## Table of band gap and minimum optical phonon frequency for crystals that contain germanium

This page collects calculated band gap and minimum optical phonon frequency for 7 crystals that contain germanium. The calculations used PBE+D3(BJ) in Quantum ESPRESSO 7.5. Mean atomic masses were not calculated. They were taken from the formulas.

```
crystal	band gap (eV)	mean atomic mass (u)	min. optical phonon at Γ (cm⁻¹)
Ge2CO2 (I-4m2)	1.465	37.85	168
SiGeN2 (R3m)	1.741	32.18	146
ZnGeN2 (R3m)	0.000	41.51	119
CdGeBr6 (R3)	1.274	83.06	41
Ge2P2Te (P-3m1)	0.000	66.96	33
GePbAs2 (R3m)	0.000	107.42	30
RbGeBr3 (cubic perovskite)	0.423	79.56	-64
```

A higher mean atomic mass mostly goes with a lower minimum optical phonon frequency here. An example against the trend: Ge2CO2 has a mean atomic mass of 37.85 u, SiGeN2 one of 32.18 u. The minimum optical phonon frequency of Ge2CO2 is 168 cm⁻¹, which is higher than 146 cm⁻¹ for SiGeN2. Of all entries, Ge2CO2 has the highest minimum optical phonon frequency, 168 cm⁻¹. RbGeBr3 has the lowest one, -64 cm⁻¹. A negative frequency in the table below is an imaginary one. Its presence tells us the structure cannot stay in this form.